Crystals of space group P3m1: Debye temperature, volume per atom and elastic constant C33

Below are Debye temperature, volume per atom and elastic constant C33 of 18 crystals of space group P3m1, calculated with EAM using LAMMPS.

```json
[
  {"crystal": "Ti2TaW3", "elastic Debye temperature (K)": 326.10, "volume per atom (Å³)": 16.93, "C33 (GPa)": 343.36},
  {"crystal": "AlNiCu2", "elastic Debye temperature (K)": 285.53, "volume per atom (Å³)": 12.60, "C33 (GPa)": 157.57},
  {"crystal": "CoNi2Cu", "elastic Debye temperature (K)": 411.88, "volume per atom (Å³)": 11.25, "C33 (GPa)": 261.50},
  {"crystal": "Al7Co2Ni2Cu4", "elastic Debye temperature (K)": 292.43, "volume per atom (Å³)": 15.12, "C33 (GPa)": 129.56},
  {"crystal": "Fe2NiCu", "elastic Debye temperature (K)": 322.34, "volume per atom (Å³)": 11.67, "C33 (GPa)": 241.11},
  {"crystal": "FeCo3Pt2", "elastic Debye temperature (K)": 284.86, "volume per atom (Å³)": 12.50, "C33 (GPa)": 298.14},
  {"crystal": "CoNi2Pd", "elastic Debye temperature (K)": 348.59, "volume per atom (Å³)": 12.17, "C33 (GPa)": 245.40},
  {"crystal": "CoNi4Cu2Pt", "elastic Debye temperature (K)": 341.50, "volume per atom (Å³)": 11.60, "C33 (GPa)": 245.54},
  {"crystal": "CoNiPd", "elastic Debye temperature (K)": 342.07, "volume per atom (Å³)": 12.55, "C33 (GPa)": 268.93},
  {"crystal": "Co11Pd3", "elastic Debye temperature (K)": 358.19, "volume per atom (Å³)": 12.07, "C33 (GPa)": 290.50},
  {"crystal": "TiAlAg", "elastic Debye temperature (K)": 256.66, "volume per atom (Å³)": 17.40, "C33 (GPa)": 122.78},
  {"crystal": "TiTaCo", "elastic Debye temperature (K)": 232.25, "volume per atom (Å³)": 15.55, "C33 (GPa)": 274.09},
  {"crystal": "CoNiCu2", "elastic Debye temperature (K)": 384.92, "volume per atom (Å³)": 11.52, "C33 (GPa)": 263.20},
  {"crystal": "Fe3CoPt2", "elastic Debye temperature (K)": 263.06, "volume per atom (Å³)": 12.55, "C33 (GPa)": 261.53},
  {"crystal": "FeCoPt", "elastic Debye temperature (K)": 270.95, "volume per atom (Å³)": 12.30, "C33 (GPa)": 269.15},
  {"crystal": "CoPdPt", "elastic Debye temperature (K)": 307.49, "volume per atom (Å³)": 13.63, "C33 (GPa)": 356.86},
  {"crystal": "Al3CuPt", "elastic Debye temperature (K)": 178.83, "volume per atom (Å³)": 15.79, "C33 (GPa)": 130.79},
  {"crystal": "Co3CuAg2", "elastic Debye temperature (K)": 298.03, "volume per atom (Å³)": 13.48, "C33 (GPa)": 221.44}
]
```

TiAlAg tops the table in volume per atom with 17.40 Å³, while CoNi2Cu sits at the bottom with 11.25 Å³. Crystals with a higher Debye temperature mostly have a smaller volume per atom.

Ti2TaW3 and Fe3CoPt2 go against this: Ti2TaW3 has the higher Debye temperature (326.10 K vs 263.06 K), yet its volume per atom is larger (16.93 Å³ vs 12.55 Å³). The volume per atom averages 16.63 Å³ over the 3 crystals that contain titanium and 12.72 Å³ over the rest.